### Summary of elastic constant C12 and elastic constant C33 for crystals that contain copper

This memo reports the elastic constant C12 and elastic constant C33 of 9 crystals that contain copper. All values were calculated with PET-OMat-S using UPET.

| crystal | structure | C12 (GPa) | C33 (GPa) |
|---|---|---|---|
| In7Ni4Cu3 | P3m1 | 50.43 | 82.8 |
| Co2Cu2AsP | P4mm | 155.94 | 241.7 |
| CoCuSn4 | P4/mmm | 60.07 | 101.3 |
| Cu6TeS5 | P3m1 | 68.33 | 125.4 |
| La2CdCu | P4/mmm | 36.82 | 62.7 |
| Al6CuPt | P-6m2 | 148.94 | 163.7 |
| CuPbP2 | I-42d | 54.34 | 79.1 |
| MgTiCu2O4 | P-6m2 | 142.07 | 208.8 |
| Sr2CuS3 | P-6 | 65.59 | 41.1 |

The elastic constant C33 ranges from 41.1 GPa for Sr2CuS3 to 241.7 GPa for Co2Cu2AsP. A tendency is apparent: where the elastic constant C12 is higher, the elastic constant C33 is usually higher as well. One exception is Sr2CuS3, compared with In7Ni4Cu3. Although the elastic constant C12 of Sr2CuS3 is higher (65.59 GPa against 50.43 GPa), its elastic constant C33 (41.1 GPa) is lower than that of In7Ni4Cu3 (82.8 GPa).